### Calculated defect formation energy and maximum shift of a host atom of germanium interstitials

The table lists defect formation energy and maximum shift of a host atom for 11 germanium interstitials. All values were calculated with PBE in GPAW.

| crystal | crystal structure | defect | defect formation energy (eV) | max. shift of a host atom (Å) |
|---|---|---|---|---|
| Ge2Sn | P-6m2 | Ge interstitial, cell of 37 atoms | 1.71 | 0.070 |
| BeGeAsP | Pm | Ge interstitial, cell of 33 atoms | 2.94 | 0.177 |
| GeAs | I4mm | Ge interstitial, cell of 33 atoms | 2.06 | 0.560 |
| Ge3N4 | I-43d | Ge interstitial, cell of 29 atoms | 7.31 | 1.118 |
| Si5Ge2C3 | Cm | Ge interstitial, cell of 31 atoms | 4.53 | 1.198 |
| Si4Ge | Cm | Ge interstitial, cell of 31 atoms | 3.32 | 1.378 |
| Si3Ge | P3m1 | Ge interstitial, cell of 37 atoms | 3.44 | 1.408 |
| Si5Ge | P3m1 | Ge interstitial, cell of 37 atoms | 3.12 | 1.431 |
| Si5Ge3 | P3m1 | Ge interstitial, cell of 33 atoms | 2.79 | 1.437 |
| SiGe3 | R-3m | Ge interstitial, cell of 33 atoms | 3.01 | 1.486 |
| SiGe | zinc blende | Ge interstitial, cell of 55 atoms | 3.29 | 2.381 |

Knowing the maximum shift of a host atom of a crystal here says little about its defect formation energy. The energies are for neutral defects. The reference for exchanged atoms is the pure elements.